For 8 zinc-doped crystals that contain phosphorus, I calculated the distance to the site's neighbours and change in volume per atom with GFN1-xTB in tblite 0.8.0, and the results are in the table below.

```
crystal      crystal structure                      defect  mean distance to neighbours (Å)  change in volume (%)
BP                    wurtzite  Zn-doped, cell of 72 atoms                             2.23                  2.02
AlGa4In3P8                  Pm  Zn-doped, cell of 32 atoms                             2.50                  0.71
Al4Ga2As3P3               P3m1  Zn-doped, cell of 48 atoms                             2.51                  0.23
GaIn4P5                    R3m  Zn-doped, cell of 30 atoms                             2.51                 −0.37
Al2Ga2As3P                 R3m  Zn-doped, cell of 32 atoms                             2.51                  0.15
Al5SbAs2P2                 R3m  Zn-doped, cell of 30 atoms                             2.54                  0.41
Al7As4P3                    C2  Zn-doped, cell of 28 atoms                             2.55                  1.05
Al3As2P                  I-4m2  Zn-doped, cell of 30 atoms                             2.56                  0.99
```

For these crystals, the distance to the site's neighbours does not follow the change in volume per atom in any obvious way. Taking the 4 crystals that contain gallium, the mean change in volume per atom is 0.18 %, against 1.12 % for the rest.